### Values of Debye temperature and volume per atom across crystals that contain carbon

The table lists the Debye temperature and volume per atom of 8 crystals that contain carbon, calculated with PET-OMat-S in UPET 0.3.1. Mean atomic masses follow from the composition and are not outputs of the calculations.

```json
[
  {"crystal": "Ti3CrCN3", "structure": "Pm", "elastic Debye temperature (K)": 864.68, "volume per atom (Å³)": 9.42, "mean atomic mass (u)": 31.20},
  {"crystal": "ZrTi2WC4", "structure": "R-3m", "elastic Debye temperature (K)": 704.14, "volume per atom (Å³)": 10.92, "mean atomic mass (u)": 52.36},
  {"crystal": "Ti2RuC2N", "structure": "P-3m1", "elastic Debye temperature (K)": 670.98, "volume per atom (Å³)": 9.91, "mean atomic mass (u)": 39.14},
  {"crystal": "TaNb5C2N4", "structure": "Cm", "elastic Debye temperature (K)": 618.30, "volume per atom (Å³)": 11.89, "mean atomic mass (u)": 60.46},
  {"crystal": "TiTa4NbC4", "structure": "C2/m", "elastic Debye temperature (K)": 474.87, "volume per atom (Å³)": 12.75, "mean atomic mass (u)": 91.26},
  {"crystal": "TiWC", "structure": "Pna2_1", "elastic Debye temperature (K)": 443.66, "volume per atom (Å³)": 12.64, "mean atomic mass (u)": 81.24},
  {"crystal": "Si3Ge8C", "structure": "Pm", "elastic Debye temperature (K)": 391.82, "volume per atom (Å³)": 20.52, "mean atomic mass (u)": 56.44},
  {"crystal": "Lu2FeCoC2", "structure": "Pmmm", "elastic Debye temperature (K)": 356.07, "volume per atom (Å³)": 14.34, "mean atomic mass (u)": 81.46}
]
```

Among these crystals, the Debye temperature of Ti3CrCN3 is highest, at 864.68 K. That of Lu2FeCoC2 is lowest, at 356.07 K. In most cases, the Debye temperature is lower where the volume per atom is larger. ZrTi2WC4 departs from this trend: its volume per atom of 10.92 Å³ exceeds the 9.91 Å³ of Ti2RuC2N, yet its Debye temperature of 704.14 K is higher than the 670.98 K of Ti2RuC2N. A mean Debye temperature of 717.99 K is found for the 3 crystals that contain nitrogen, against 474.11 K for all others.